## Results for nitrogen interstitials in crystals that contain aluminium: defect formation energy and density of states near the Fermi level

The table below lists the defect formation energy and density of states near the Fermi level of 14 nitrogen interstitials in crystals that contain aluminium, calculated with PBEsol in VASP 6.6.1.

```
crystal    crystal structure                                                                       defect  defect formation energy (eV)  DOS within 0.4 eV of the Fermi level (states/eV per atom)
AlNiCu                  I4mm                                             N interstitial, cell of 28 atoms                          0.91                                                      0.390
Al3NiPt                   Cm  N interstitial, −0.5% biaxial strain in the (11-20) plane, cell of 31 atoms                          0.20                                                      0.252
TiAl6W                  C2/m                                             N interstitial, cell of 25 atoms                         -0.12                                                      0.358
Al3CuPt                 P3m1                                             N interstitial, cell of 31 atoms                         -0.16                                                      0.207
Al7Ni                 I4/mmm                                             N interstitial, cell of 33 atoms                         -0.45                                                      0.360
TaAl                  P4/mmm                                             N interstitial, cell of 33 atoms                         -0.49                                                      0.475
ZnAl3C3                  R3m                                             N interstitial, cell of 29 atoms                         -0.61                                                      0.222
TiTaAl6               P4/mmm                                             N interstitial, cell of 33 atoms                         -0.63                                                      0.292
CaAl2            cubic Laves                                             N interstitial, cell of 25 atoms                         -0.81                                                      0.453
Al4Ga2PN5               P3m1                                             N interstitial, cell of 37 atoms                         -0.83                                                      0.082
Al5Ag2                  R-3m                                             N interstitial, cell of 29 atoms                         -0.92                                                      0.339
Al                       fcc                                             N interstitial, cell of 37 atoms                         -1.06                                                      0.402
SrAl4                 I4/mmm                                             N interstitial, cell of 26 atoms                         -1.12                                                      0.266
Ti3TaAl8                  Cm                                             N interstitial, cell of 25 atoms                         -1.32                                                      0.472
```

In this table, the defect formation energy shows no clear dependence on the density of states near the Fermi level. Of the crystals in the table, the N interstitial in TaAl has the highest density of states near the Fermi level at 0.475 states/eV per atom, and the N interstitial in Al4Ga2PN5 the lowest at 0.082 states/eV per atom. All defects are treated as neutral, and their energies refer to atoms exchanged with the pure elements.